## Table of formation energy, density and volume per atom for crystals that contain mercury

The following table gives calculated values for 8 crystals that contain mercury: the formation energy, density and volume per atom, obtained with r2SCAN in the unnamed plane-wave code. Of the listed quantities, the mean atomic mass is the one that does not depend on the calculations, since the formula determines it.

\begin{tabular}{lrrrr}
\hline
crystal & formation energy (eV/atom) & density (g/cm³) & mean atomic mass (u) & volume per atom (Å³) \\
\hline
Na4HgAs2 (R-3m) & -0.5224 & 3.74 & 63.2 & 28.083 \\
CdHgSn2S4 (P3m1) & -0.3076 & 5.26 & 84.8 & 26.773 \\
KHgAs (P6\_3/mmc) & -0.4604 & 5.83 & 104.9 & 29.869 \\
CdHgC2N4 (P-3m1) & 0.2102 & 5.98 & 49.1 & 13.649 \\
Cd4HgSe5 (Imm2) & -0.6590 & 5.99 & 104.5 & 28.983 \\
HgCdTe2 (R3m) & -0.3794 & 6.67 & 142.1 & 35.379 \\
SrHg2AsP (P4mm) & -0.3320 & 7.01 & 118.9 & 28.188 \\
Hg6TeSe5 (P3m1) & -0.2319 & 7.82 & 143.8 & 30.558 \\
\hline
\end{tabular}

There is a general trend in the table. When the density is higher, the mean atomic mass is in most cases higher as well. Not every pair follows the tendency. CdHgC2N4 has the higher density (5.98 g/cm³, compared with 5.26 g/cm³ for CdHgSn2S4), yet its mean atomic mass is lower (49.1 u, compared with 84.8 u). The heavier atoms of CdHgSn2S4 do not make it denser than CdHgC2N4, because they take up more room: 26.773 Å³ per atom compared with 13.649 Å³.